Log entry: minimum direct gap, electron affinity and ionisation energy of films that contain oxygen

For 15 films that contain oxygen we now have minimum direct gap, electron affinity and ionisation energy, calculated at the PBE level in Quantum ESPRESSO 7.5. They are all in the table. Structures come from an earlier relaxation with LDA.

```
crystal,crystal structure,film,minimum direct gap (eV),electron affinity (eV),ionisation energy (eV)
LuAl3O6(0001),–,"9 Å, Lu at the surface",0.6,1.28,1.9
HfGeO4(100),Cmmm,12.9 Å,1.4,6.45,7.9
TiO2(001),rutile,14.6 Å,2.3,3.68,6.0
YAlO3(11-20),P3m1,9.9 Å,2.9,1.79,4.6
ZrO2(100),P4_2/nmc,8.9 Å,3.1,1.92,5.0
GeO2(0001),P3_221,11.3 Å,3.2,5.01,8.2
BaCO3(001),Pnma,17.7 Å,3.3,0.81,4.1
TiSnO4(100),I-4m2,7.6 Å,3.3,4.13,7.0
CaMoO4(001),I4_1/a,11.1 Å,3.4,3.95,7.3
MgO(001),rock salt,10.4 Å,3.7,1.46,5.2
HfO2(100),P4_2/nmc,7.0 Å,3.9,1.80,5.6
YClO(101),P4/nmm,6.6 Å,4.5,1.98,6.4
ZrSiO4(110),I4_1/amd,9.3 Å,4.5,3.36,7.8
Al2O3(0001),R-3c,6.5 Å,5.0,1.74,6.7
SiO2(101),P4_12_12,8.0 Å,5.6,3.01,8.6
```

- Roughly speaking, ionisation energy follows electron affinity: a larger electron affinity mostly goes with a higher ionisation energy.
- Compare TiSnO4(100) with SiO2(101): electron affinity is 4.13 eV and 3.01 eV, ionisation energy is 7.0 eV and 8.6 eV. So TiSnO4(100) has the larger electron affinity but the lower ionisation energy.
- Of all crystals in the table, SiO2(101) has the highest ionisation energy (8.6 eV) and LuAl3O6(0001) the lowest ionisation energy (1.9 eV).